### Table of maximum gap near the Fermi level, change in volume per atom and maximum atomic spin moment for point defects in crystals that contain magnesium

This table holds calculated values of the maximum gap near the Fermi level, change in volume per atom and maximum atomic spin moment for 8 point defects in crystals that contain magnesium. All calculations used PBEsol and were run in VASP 6.6.1.

```
crystal    crystal structure                                                               defect  max. gap near the Fermi level (eV)  change in volume (%)  max. spin moment of an atom (μB)
MgF2                  rutile                       25% O, −2.4% biaxial strain in the (001) plane                               4.995                 1.473                             0.712
Mg3NiF8                 P2/m                                                              6.25% O                               2.531                 0.464                             1.747
CaMg4O5                 R-3m                                                              6.67% P                               2.524                 6.973                             0.305
MgGeO3                  C2/m                                                               25% In                               2.413                 4.744                             0.339
Mg5SeS4                I-4m2                                                              12.5% P                               2.311                 1.296                             0.293
Mg4Zn3O7                R-3m                                                             11.1% Au                               0.874                 2.342                             0.434
MgZnO2                P4/mmm  Cu-doped, −1.5% biaxial strain in the (001) plane, cell of 32 atoms                               0.522                 0.526                             0.552
MgZn4CdO6               Pmm2                                           Mn-doped, cell of 24 atoms                               0.275                 0.584                             4.196
```

The largest maximum gap near the Fermi level belongs to MgF2 with 25% O, at 4.995 eV. The smallest belongs to Mn-doped MgZn4CdO6, at 0.275 eV. No clear tendency links the change in volume per atom to the maximum gap near the Fermi level in this table.